Here are 11 films with (11-20) faces with their band gap, ionisation energy and electron affinity. These values come from PBE calculations run in CP2K 2026.2. The crystal structures were relaxed beforehand with r2SCAN, not with the method used for these values.

```
crystal            crystal structure   film  band gap (eV)  ionisation energy (eV)  electron affinity (eV)
Rb2PtC2(11-20)                 P-3m1  5.5 Å            0.6                     1.1                   0.555
Rb2PdC2(11-20)                 P-3m1  8.0 Å            0.7                     2.6                   1.918
BaNa2S2(11-20)                 P-3m1  9.1 Å            2.4                     4.3                   1.941
Na2PdC2(11-20)                 P-3m1  4.5 Å            1.3                     3.2                   1.952
KYS2(11-20)                     R-3m  6.1 Å            1.8                     4.3                   2.495
BaAgBi(11-20)               P6_3/mmc  9.8 Å            0.4                     3.5                   3.078
SrAgAs(11-20)               P6_3/mmc  8.9 Å            0.2                     3.7                   3.433
AlGaIn3Sb5(11-20)                R3m  4.5 Å            1.2                     4.8                   3.676
AlGa2Sb3(11-20)                 P3m1  4.4 Å            1.2                     5.0                   3.829
Al3SbAs2(11-20)                 P3m1  8.3 Å            1.0                     5.0                   4.031
GaIn2Sb2As(11-20)               P3m1  6.6 Å            0.3                     4.7                   4.418
```

As a rough rule, crystals with a larger electron affinity here also tend to have a higher ionisation energy, though not in every case. BaAgBi(11-20) and BaNa2S2(11-20) go against the trend. The electron affinity is larger for BaAgBi(11-20) (3.078 eV versus 1.941 eV), but the ionisation energy of BaAgBi(11-20) (3.5 eV) is lower than that of BaNa2S2(11-20) (4.3 eV).